Using SIESTA with vdW-DF-cx, we calculated the density, lattice parameter a and minimum direct gap of 13 crystals of space group P4/nmm. Here are the numbers.

```
crystal  density (g/cm³)   a (Å)  minimum direct gap (eV)
KLiTe                3.2  4.8156                     2.57
BaO                  6.4  4.6521                     3.37
BaHBr                4.9  4.4946                     3.34
PbIF                 7.5  4.2565                     1.60
BaZnAsF              5.9  4.2303                     0.38
BaSrF4               4.6  4.2251                     6.80
Bi2Se2O              8.0  4.0827                     0.91
MgPbO2               6.1  4.0322                     1.65
HfPbN2              10.7  4.0115                     0.65
LiLaSO               4.6  4.0071                     3.16
SrCaF4               3.8  3.9784                     7.04
CaHfN2               6.6  3.9215                     1.67
SrMgF4               3.9  3.7940                     5.96
```

There is a tendency for a higher density to come with a smaller minimum direct gap, with some exceptions. The trend does not hold for BaSrF4 and KLiTe. The density is 4.6 g/cm³ for BaSrF4 and 3.2 g/cm³ for KLiTe, while the minimum direct gap is 6.80 eV for BaSrF4, which is larger than the 2.57 eV of KLiTe. Likewise, PbIF has a higher density than BaZnAsF (7.5 g/cm³ vs. 5.9 g/cm³) but a minimum direct gap that is larger (1.60 eV vs. 0.38 eV). If we take only the 3 crystals that contain strontium, the mean minimum direct gap is 6.60 eV. For the rest it is 1.93 eV.